**Computed density and volume per atom of selected crystals that contain palladium**

Listed below are the density and volume per atom of 7 crystals that contain palladium. All values were obtained from PBEsol+D3 calculations in GPAW 26.7.0.

```
crystal   structure  density (g/cm³)  volume per atom (Å³)
Au3Pd    Cu3Au type             18.0                 16.10
CoPd3    Cu3Au type             11.7                 13.39
InPd      CsCl type             11.0                 16.71
CuPd           Cmmm             10.9                 12.91
Cu3Pd    Cu3Au type             10.4                 11.89
PdTe      NiAs type              9.5                 20.38
TiPd      CsCl type              8.6                 14.93
```

The density ranges from 8.6 g/cm³ for TiPd to 18.0 g/cm³ for Au3Pd. In this set of crystals, the volume per atom does not follow the density in any clear way. The density equals the mean atomic mass divided by the volume per atom. With the mass in u and the volume in Å³, multiplication by 1.6605 gives the density in g/cm³. A similar density does not imply a similar volume per atom, as seen for InPd (11.0 g/cm³, 16.71 Å³) and CuPd (10.9 g/cm³, 12.91 Å³).